Table of density of states near the Fermi level, minimum optical phonon frequency and formation energy: crystals of three elements

This table holds the density of states near the Fermi level, minimum optical phonon frequency and formation energy of 7 crystals of three elements. All values were computed in VASP at the PBEsol level.

```
crystal   structure  DOS within 0.2 eV of the Fermi level (states/eV per atom)  min. optical phonon at Γ (cm⁻¹)  formation energy (eV/atom)
Zr2CO        P4/mmm                                                      0.359                            187.7                      -1.838
Ta2VC3         Immm                                                      0.426                            143.6                      -0.587
HfCo3C        Pm-3m                                                      0.875                            141.7                      -0.318
YInPd2      Heusler                                                      0.500                             81.0                      -0.829
Nb3Al2W3        R32                                                      0.926                             77.0                      -0.124
Cu2AgIr        P3m1                                                      0.654                             54.8                       0.174
AlSb3P4       P-4m2                                                      0.344                            -47.8                       0.208
```

The formation energy ranges from -1.838 eV/atom for Zr2CO up to 0.208 eV/atom for AlSb3P4. In most cases a crystal whose formation energy is higher than another's has a minimum optical phonon frequency that is lower. This does not hold for Ta2VC3 against YInPd2. With -0.587 eV/atom its formation energy is higher than the -0.829 eV/atom of YInPd2, but its minimum optical phonon frequency is higher: 143.6 cm⁻¹ compared with 81.0 cm⁻¹. Taking only the 3 crystals that contain carbon, the mean formation energy comes to -0.914 eV/atom, against -0.143 eV/atom for the remaining ones. When a frequency in this table is negative, it should be read as imaginary. The presence of an imaginary frequency tells us that this form of the structure is not stable.